**Calculated band gap and lattice parameter a of crystals of space group R-3 that contain sulfur**

The following table gives band gap and lattice parameter a for 9 crystals of space group R-3 that contain sulfur. Each value is a calculated one. The method is PBEsol, and the program is GPAW.

| crystal | band gap (eV) | a (Å) |
|---|---|---|
| CaMo6S8 | 0.000 | 9.05 |
| InCu6AuS4 | 0.000 | 5.73 |
| Mo6PbS8 | 0.000 | 9.08 |
| BaMo6S8 | 0.000 | 9.15 |
| Cr2S3 | 0.248 | 5.79 |
| MgTiS3 | 0.769 | 6.17 |
| LiNbS3 | 0.895 | 6.15 |
| AlInS3 | 1.463 | 6.28 |
| Li3SbS3 | 2.000 | 7.07 |

There is no clear trend between the band gap and the lattice parameter a among these crystals. Crystals that contain molybdenum number 3. On average their lattice parameter a is 9.09 Å, against 6.20 Å for the others. The lattice parameter a ranges from 5.73 Å for InCu6AuS4 to 9.15 Å for BaMo6S8.